Table: distance to the site's neighbours and change in volume per atom of point defects in crystals that contain gallium

Calculations with r2SCAN in GPAW gave the distance to the site's neighbours and change in volume per atom listed here. The table holds 17 point defects in crystals that contain gallium.

```
crystal	crystal structure	defect	mean distance to neighbours (Å)	change in volume (%)
Ga4B2Sb3As3	P3m1	25% Sn	2.9350	4.51
AlGa3S6	R3	Sn-doped, cell of 30 atoms	2.6320	2.72
GaCuS2	I-42d	Sn-doped, cell of 32 atoms	2.5670	2.49
Ga5Ni	I4/mcm	Pt-doped, cell of 24 atoms	2.6473	2.24
Nb4GaSe8	F-43m	12.5% Te	2.7238	2.07
GaAlAs2	P-4m2	Cd-doped, cell of 32 atoms	2.5888	1.20
GaInP2	P3m1	Pb-doped, cell of 32 atoms	2.6607	1.12
Al2Ga3As5	R3m	Ge-doped, cell of 30 atoms	2.5070	1.04
Ga2GeS	I-42d	As-doped, cell of 32 atoms	2.4707	0.89
Al5GaAs6	Cm	Ge-doped, cell of 36 atoms	2.4402	0.29
LiGa3	Cu3Au type	Hf-doped, cell of 32 atoms	2.8917	0.14
BaMg14Ga	Amm2	7.14% Sn	3.2453	0.03
Ga2Cu	P4/mmm	6.25% Si	2.6405	-0.25
Al2GaAs3	P3m1	25% Si	2.4044	-0.29
ZrGa2	Cmmm	25% Hf	2.9366	-0.54
GaInSb2	P-4m2	25% Ge	2.7213	-0.64
Ga3InAs4	P-43m	25% Si	2.4638	-0.66
```

Sorting by change in volume per atom gives no clear order in distance to the site's neighbours. The two look unrelated in this set. The change in volume per atom ranges from -0.66 % for Ga3InAs4 with 25% Si to 4.51 % for Ga4B2Sb3As3 with 25% Sn.